Worked example: band gap and ionisation energy of films that contain zirconium

We look at 10 films that contain zirconium. The table gives their band gap and ionisation energy. The values were calculated in the unnamed code with r2SCAN+D3(BJ)-ATM.

```
crystal            crystal structure                     film  band gap (eV)  ionisation energy (eV)
Sr2ZrTiO6(100)                  I4/m                   11.1 Å           3.43                   6.376
ZrSiO4(001)                        –   13 Å, O at the surface           4.58                   7.736
ZrSO(101)                     P4/nmm                    9.3 Å           1.63                   5.572
Zr2AuIrSn2(11-20)                R3m                    4.5 Å           0.26                   4.172
Ba2ZrO4(100)                  I4/mmm                    6.3 Å           2.78                   3.731
Li2MgZrO4(100)                 I-4m2                   10.5 Å           3.59                   5.431
Zr5Si5Se4O16(001)                  –  13 Å, Se at the surface           0.70                   4.986
BaZrO3(100)                   I4/mcm                    9.0 Å           4.08                   6.124
Zr5Si5S4O16(001)                   –   13 Å, S at the surface           1.68                   6.215
ZrO2(110)                     P2_1/c                    3.6 Å           4.26                   6.652
```

ZrSiO4(001) has the highest ionisation energy in the table, 7.736 eV. The lowest ionisation energy belongs to Ba2ZrO4(100), with 3.731 eV. The ionisation energy and the band gap mostly rise together. A crystal with a higher ionisation energy usually has a larger band gap. Zr5Si5S4O16(001) has a higher ionisation energy than Li2MgZrO4(100) (6.215 eV against 5.431 eV). Yet its band gap is smaller: 1.68 eV against 3.59 eV.